### Minimum direct gaps across crystals that contain cadmium

Below you'll find minimum direct gaps for 11 crystals that contain cadmium. These are calculated values. I used VASP 6.6.1 with PBEsol+U. I didn't relax the structures with the method used here. They had been relaxed with PBEsol beforehand. The mean atomic mass is not a result of the runs. It comes from the formula.

| crystal | mean atomic mass (u) | minimum direct gap (eV) |
|---|---|---|
| Zn2Cd2Te3S (Cm) | 96.30 | 0.625 |
| Cd7Se2S5 (I-4m2) | 78.94 | 0.779 |
| CdZnS2 (P3m1) | 60.48 | 1.496 |
| CdCo2SnO6 (R3) | 44.50 | 1.692 |
| Ti2CdSnO6 (R3) | 42.28 | 2.055 |
| CdTiO3 (Imma) | 41.65 | 2.397 |
| Mg4CdO5 (I4/mmm) | 28.96 | 2.799 |
| CaCdC2O6 (R-3) | 27.25 | 4.405 |
| ZnCdC2O6 (R-3) | 29.78 | 4.436 |
| MgCdC2O6 (R-3) | 25.67 | 4.615 |
| KCdF3 (cubic perovskite) | 41.70 | 4.670 |

There is a rough inverse trend. A larger minimum direct gap mostly comes with a lower mean atomic mass. KCdF3 and Mg4CdO5 go against this. KCdF3 has the larger minimum direct gap of the two (4.670 eV against 2.799 eV), but its mean atomic mass is higher: 41.70 u against 28.96 u. KCdF3 has the largest minimum direct gap, at 4.670 eV. Zn2Cd2Te3S has the smallest, at 0.625 eV.